For 9 crystals that contain oxygen, the net spin moments per atom below were calculated with SCAN in VASP. The geometries come from an earlier relaxation with another method, r2SCAN. The mean atomic mass follows directly from the formula and is not a calculated value.

| crystal | structure | net moment per atom (μB) | mean atomic mass (u) |
|---|---|---|---|
| K2SrNiN6O12 | Fm-3 | 0.091 | 22.75 |
| Ti2MnO4 | spinel | 0.430 | 30.67 |
| CaMnO2 | P4/mmm | 0.900 | 31.75 |
| YSc2TiO6 | R32 | 0.100 | 32.27 |
| BaTiFe2O6 | R3 | 0.000 | 39.29 |
| GaInCuO4 | R3m | 0.145 | 44.58 |
| TaFeO4 | Cmcm | 0.833 | 50.13 |
| Hf3VO8 | P-4m2 | 0.083 | 59.53 |
| HfTa2VO8 | C222 | 0.230 | 59.94 |

In this table, net spin moment per atom and mean atomic mass show no clear relation. The net spin moment per atom ranges from 0.000 μB for BaTiFe2O6 to 0.900 μB for CaMnO2.